Table of density of states near the Fermi level, density and volume per atom for crystals of space group I4/mmm

For 12 crystals of space group I4/mmm, density of states near the Fermi level, density and volume per atom as calculated with PBEsol using VASP.

```
crystal    DOS within 0.2 eV of the Fermi level (states/eV per atom)  density (g/cm³)  volume per atom (Å³)
Zr2TaN3                                                        0.352              9.9                  11.3
BaHg2P2                                                        0.360              8.2                  24.3
ZrHfTi2N4                                                      0.396              8.3                  10.6
La2AsO2                                                        0.228              6.2                  20.7
Cu2Sn                                                          0.261              8.9                  15.2
Ti2VCN2                                                        0.400              5.6                   9.2
CuPt8                                                          1.292             20.5                  14.6
MgHg2                                                          0.274             11.1                  21.2
Al5Sn2                                                         0.440              4.5                  19.5
Ru3W2                                                          0.890             15.5                  14.4
Ce2SbO2                                                        1.841              7.4                  19.5
HoOs2Sn2                                                       1.486             12.3                  21.1
```

Volume per atom shows no clear dependence on density of states near the Fermi level among these crystals. Crystals that contain nitrogen (3 of them) average 10.4 Å³ in volume per atom, against 18.9 Å³ for the others.